The table collects the calculated minimum direct gaps of 18 crystals with the zinc-blende structure, obtained with HSEsol as implemented in VASP 6.6.1. The crystal structures had previously been relaxed with PBEsol. It should be kept in mind that the mean atomic mass follows from the formula and is not a calculated result.

| crystal | minimum direct gap (eV) | mean atomic mass (u) |
|---|---|---|
| SiC | 5.7 | 20.05 |
| MgO | 5.1 | 20.15 |
| BeS | 6.8 | 20.54 |
| AlP | 4.1 | 28.98 |
| ScN | 3.6 | 29.48 |
| BAs | 4.1 | 42.87 |
| BeSe | 5.4 | 43.99 |
| GaP | 2.8 | 50.35 |
| AlAs | 2.8 | 50.95 |
| MgSe | 3.5 | 51.64 |
| TiGe | 0.6 | 60.25 |
| InN | 0.5 | 64.41 |
| BSb | 3.6 | 66.28 |
| CdS | 2.0 | 72.23 |
| InP | 1.4 | 72.90 |
| AlSb | 2.3 | 74.37 |
| CdSe | 1.4 | 95.69 |
| InSb | 0.3 | 118.29 |

The largest minimum direct gap in the table is found for BeS (6.8 eV), and the smallest minimum direct gap for InSb (0.3 eV). Crystals with a larger minimum direct gap tend to have a lower mean atomic mass. The tendency does not hold for AlSb and TiGe. With a minimum direct gap of 2.3 eV, AlSb exceeds TiGe (0.6 eV), but its mean atomic mass, 74.37 u, is higher than that of TiGe, 60.25 u. The 3 crystals that contain indium have a mean minimum direct gap of 0.7 eV, compared with 3.6 eV for the remaining crystals.